Mean nearest-neighbour distance, work function and surface energy for a set of films with (010) faces

This table gives mean nearest-neighbour distance, work function and surface energy for 16 films with (010) faces. None of these values are measured. They come from PBE calculations carried out in VASP 6.6.1.

<table>
<tr><th>crystal</th><th>crystal structure</th><th>film</th><th>mean nearest-neighbour distance (Å)</th><th>work function (eV)</th><th>surface energy (J/m²)</th></tr>
<tr><td>ZrNi(010)</td><td>Cmcm</td><td>10.0 Å</td><td>2.6390</td><td>3.607</td><td>1.56</td></tr>
<tr><td>ZrHfNiP(010)</td><td>P2_1/m</td><td>7.2 Å</td><td>2.4498</td><td>3.631</td><td>2.03</td></tr>
<tr><td>CuAuSn8(010)</td><td>C222</td><td>5.9 Å</td><td>2.7648</td><td>3.702</td><td>0.27</td></tr>
<tr><td>Zr3Ru2WSi3(010)</td><td>Amm2</td><td>17.8 Å</td><td>2.5794</td><td>3.919</td><td>2.46</td></tr>
<tr><td>GaAu(010)</td><td>Pnma</td><td>5.6 Å</td><td>2.6041</td><td>4.242</td><td>0.70</td></tr>
<tr><td>MoAs(010)</td><td>Pnma</td><td>10.1 Å</td><td>2.4976</td><td>4.347</td><td>1.55</td></tr>
<tr><td>Ta2Nb3N5(010)</td><td>Amm2</td><td>7.4 Å</td><td>2.1445</td><td>4.463</td><td>3.04</td></tr>
<tr><td>HfTaSi(010)</td><td>Amm2</td><td>7.1 Å</td><td>2.6733</td><td>4.509</td><td>2.04</td></tr>
<tr><td>NbVP2(010)</td><td>Imm2</td><td>4.9 Å</td><td>2.3914</td><td>4.583</td><td>2.64</td></tr>
<tr><td>TiW(010)</td><td>Cmmm</td><td>9.1 Å</td><td>2.6823</td><td>4.631</td><td>2.42</td></tr>
<tr><td>Pt2SiGe(010)</td><td>P2_1/m</td><td>5.5 Å</td><td>2.4261</td><td>4.740</td><td>1.22</td></tr>
<tr><td>CoNi3Pd2(010)</td><td>Amm2</td><td>5.6 Å</td><td>2.4547</td><td>4.783</td><td>1.82</td></tr>
<tr><td>FeCo(010)</td><td>Cmmm</td><td>10.1 Å</td><td>2.4204</td><td>4.867</td><td>2.25</td></tr>
<tr><td>CoNiB2(010)</td><td>Amm2</td><td>8.8 Å</td><td>1.9219</td><td>4.924</td><td>2.70</td></tr>
<tr><td>MgZn2CdO4(010)</td><td>Amm2</td><td>8.0 Å</td><td>1.8626</td><td>4.986</td><td>1.80</td></tr>
<tr><td>TaWO4(010)</td><td>Cmmm</td><td>3.5 Å</td><td>1.9835</td><td>5.092</td><td>1.32</td></tr>
</table>

- CuAuSn8(010) has the largest mean nearest-neighbour distance in the table (2.7648 Å), and MgZn2CdO4(010) the smallest (1.8626 Å).
- The mean nearest-neighbour distance and the work function tend to move in opposite directions here: a larger mean nearest-neighbour distance usually comes with a smaller work function.
- TiW(010) and ZrHfNiP(010) go against this trend. TiW(010) has the larger mean nearest-neighbour distance of the two (2.6823 Å against 2.4498 Å), yet its work function (4.631 eV) is larger than that of ZrHfNiP(010) (3.631 eV).
- Likewise, CoNi3Pd2(010) has a larger mean nearest-neighbour distance than Ta2Nb3N5(010) (2.4547 Å and 2.1445 Å), but its work function is larger than that of Ta2Nb3N5(010): 4.783 eV for CoNi3Pd2(010) compared with 4.463 eV for Ta2Nb3N5(010).
- With mean nearest-neighbour distances of 2.4498 Å and 2.4204 Å, ZrHfNiP(010) and FeCo(010) are hardly different in this respect. Their work functions, 3.631 eV and 4.867 eV, are clearly apart.